Crystals of space group Pm and their calculated transverse speed of sound, bulk modulus and density

The following table presents calculated values of the transverse speed of sound, bulk modulus and density for 10 crystals of space group Pm. The calculations were performed in MACE with MACE-MPA-0.

```
crystal,transverse speed of sound (km/s),bulk modulus (GPa),density (g/cm³)
GaIn5Sb2As4,1.9,47,5.346
MgZnCd2SO3,1.9,50,4.784
ZrSi3GeSnN8,3.1,110,4.440
ZrHfSiGeO8,3.0,121,6.064
Be2AlGa3O8,3.7,142,3.987
HfTiNb4Mn2P4,3.1,167,7.855
Fe3NiCuPt,2.4,169,10.614
Ni2PtIrSi4,2.9,177,9.443
Nb3Ir4WSi4,3.0,271,12.634
Ta2NbV2CrC4,3.5,271,9.607
```

The density and the bulk modulus tend to increase together: crystals with a higher density mostly show a higher bulk modulus. GaIn5Sb2As4 departs from this tendency: its density is higher than that of Be2AlGa3O8 (5.346 g/cm³ against 3.987 g/cm³), yet its bulk modulus is lower (47 GPa against 142 GPa). With values of 9.443 g/cm³ and 9.607 g/cm³, Ni2PtIrSi4 and Ta2NbV2CrC4 are nearly alike in density, whereas their bulk modulus of 177 GPa and 271 GPa sets them clearly apart.